Table of formation energy, density and mean nearest-neighbour distance: crystals that contain copper

Listed below are formation energy, density and mean nearest-neighbour distance of 10 crystals that contain copper. All values were calculated with PET-MAD-S 1.6 using UPET 0.3.1.

| crystal | structure | formation energy (eV/atom) | density (g/cm³) | mean nearest-neighbour distance (Å) |
|---|---|---|---|---|
| CuAu3 | Cu3Au type | -0.011 | 16.7 | 2.8435 |
| CuAu3 | Pmm2 | 0.033 | 16.6 | 2.7906 |
| InCuAu | half-Heusler | 0.008 | 10.3 | 2.6982 |
| Cu2GeSbP | P4mm | 0.162 | 6.2 | 2.5248 |
| Mg3Cu5 | C222 | -0.014 | 5.8 | 2.6239 |
| Al2CdCu | P-3m1 | 0.038 | 5.1 | 2.5035 |
| CaCuAs | I4_1md | -0.898 | 4.9 | 2.6321 |
| Cu2SnS3 | Cc | -0.446 | 4.7 | 2.3137 |
| Cu2SiSeS2 | Imm2 | -0.509 | 4.5 | 2.2081 |
| ScCuSeS | Pmm2 | -1.260 | 4.1 | 2.3786 |

Of all entries, CuAu3 (Cu3Au type) has the largest mean nearest-neighbour distance (2.8435 Å) and Cu2SiSeS2 the smallest (2.2081 Å). A higher density tends to go with a larger mean nearest-neighbour distance, though not without exceptions. An exception is Cu2GeSbP. Its density, 6.2 g/cm³, is higher than that of CaCuAs, 4.9 g/cm³, but its mean nearest-neighbour distance, 2.5248 Å, is smaller than the 2.6321 Å of CaCuAs.